This table contains 10 sheets that contain antimony and their energy above the bulk and band gap, each calculated with rev-vdW-DF2 in VASP 6.6.1.

```
crystal               form  energy above the bulk (J/m²)  band gap (eV)
Sb4Te2Se3S        2 layers                          0.40          0.303
In2BiSbTe6    single layer                          0.35          0.278
GaGeSbTe4         2 layers                          0.40          0.000
InSbTe2Se         3 layers                          0.36          0.000
Ge2BiSbSe5    single layer                          0.33          0.642
SnBiSbS4          2 layers                          0.31          0.572
GaSbTeSe2         2 layers                          0.34          0.000
GeSb2Se4          2 layers                          0.42          0.000
Bi3SbTeSe3S2  single layer                          0.33          0.819
AlAgSb2Se5    single layer                          0.44          0.000
```

Crystals that contain bismuth, 4 in number, average a band gap of 0.578 eV. The rest average 0.050 eV. Where the band gap is larger, the energy above the bulk is usually lower. The tendency does not hold for Sb4Te2Se3S and GaSbTeSe2. Although Sb4Te2Se3S has the larger band gap, 0.303 eV compared with 0.000 eV, its energy above the bulk of 0.40 J/m² is higher than the 0.34 J/m² of GaSbTeSe2.